Young's modulus, elastic constant C12 and longitudinal speed of sound across a set of crystals that contain bromine

The table lists the Young's modulus, elastic constant C12 and longitudinal speed of sound of 16 crystals that contain bromine, all calculated with PBEsol in GPAW 26.7.0.

| crystal | structure | Young's modulus (GPa) | C12 (GPa) | longitudinal speed of sound (km/s) |
|---|---|---|---|---|
| Tl2BrCl | R-3m | 20.11 | 14.71 | 2.2 |
| Cs2InAgBr6 | Fm-3m | 29.07 | 20.11 | 3.0 |
| CsSn2AsBr2 | P-6m2 | 32.53 | 22.59 | 3.0 |
| Cs2AgAsBr6 | Fm-3m | 31.88 | 19.14 | 3.1 |
| KSn2AsBr2 | P-6m2 | 34.06 | 22.03 | 3.2 |
| KBr | CsCl type | 24.89 | 5.74 | 3.1 |
| InBr | CsCl type | 24.21 | 22.34 | 2.7 |
| K2AgBr3 | P-3m1 | 18.07 | 24.07 | 2.9 |
| CuBr | rock salt | 42.44 | 53.94 | 3.7 |
| KBr | rock salt | 20.90 | 4.80 | 3.1 |
| CsNaGeBr6 | F-43m | 14.09 | 7.34 | 2.4 |
| RbCdBr3 | cubic perovskite | 33.15 | 17.12 | 3.2 |
| HfTiBr6 | Fm-3m | 53.15 | 9.98 | 3.9 |
| Li3BrCl2 | I4/mmm | 54.11 | 17.72 | 4.8 |
| MgSn2Br6 | P-31m | 29.32 | 26.38 | 3.3 |
| CsBr | rock salt | 14.88 | 3.86 | 2.3 |

The highest Young's modulus in the table belongs to Li3BrCl2 (54.11 GPa), the lowest to CsNaGeBr6 (14.09 GPa). Crystals with a higher longitudinal speed of sound mostly have a higher Young's modulus as well.

With a longitudinal speed of sound of 3.1 km/s, KBr (CsCl type) exceeds CsSn2AsBr2 (3.0 km/s) in this respect, yet the Young's modulus of KBr (CsCl type), 24.89 GPa, is lower than that of CsSn2AsBr2, 32.53 GPa. A further case runs counter to this pattern. Of the two, KBr (rock salt) has the higher longitudinal speed of sound (3.1 km/s, against 3.0 km/s for Cs2InAgBr6), and still its Young's modulus is lower, with 20.90 GPa compared with 29.07 GPa.